For 16 point defects in crystals that contain yttrium, the distance to the site's neighbours, change in volume per atom and density of states near the Fermi level were calculated with PBE using GPAW, and the results are collected in the table below.

| crystal | crystal structure | defect | mean distance to neighbours (Å) | change in volume (%) | DOS within 0.4 eV of the Fermi level (states/eV per atom) |
|---|---|---|---|---|---|
| YB2 | P6/mmm | 25% C | 1.8305 | −6.387 | 0.251 |
| LuYBiAs | R3m | 25% S | 2.9876 | −4.146 | 0.225 |
| LaYAl4 | F-43m | Zr-doped, cell of 24 atoms | 3.2721 | −3.030 | 0.547 |
| YC2 | Immm | Hf-doped, +1% biaxial strain in the (100) plane, cell of 24 atoms | 2.5307 | −1.746 | 0.273 |
| YNb6Sn6 | P6/mmm | 16.7% Al | 2.8855 | −1.194 | 0.504 |
| YFe2 | cubic Laves | Lu-doped, cell of 24 atoms | 3.0292 | −0.574 | 0.961 |
| Y2MgGe2 | P4/mbm | Lu-doped, cell of 30 atoms | 3.3632 | −0.462 | 0.319 |
| NaYBi | I4/mmm | 10% Mg | 3.3040 | 0.032 | 0.566 |
| YNi2Si2 | I4/mmm | 10% Cu | 2.3639 | 0.492 | 0.567 |
| YNi2B2C | I4/mmm | 25% Mn | 2.0830 | 1.524 | 0.435 |
| YZr2Ti | P3m1 | 16.7% Lu | 3.2093 | 1.855 | 1.333 |
| YGa5Co | P4/mmm | Sr-doped, cell of 28 atoms | 3.0522 | 2.056 | 0.346 |
| YAl2 | cubic Laves | Pb-doped, cell of 24 atoms | 2.9354 | 2.211 | 0.463 |
| YNbBe2SiGe | P3m1 | 25% Sb | 2.3374 | 2.869 | 0.287 |
| YAl2Ge2 | P-3m1 | Bi-doped, cell of 30 atoms | 2.8138 | 2.888 | 0.323 |
| YGa2 | P6/mmm | 12.5% Sn | 2.6042 | 2.953 | 0.385 |

The largest change in volume per atom in the table belongs to YGa2 with 12.5% Sn, at 2.953 %, and the smallest to YB2 with 25% C, at −6.387 %. Sorting by density of states near the Fermi level does not bring the change in volume per atom into any recognisable order.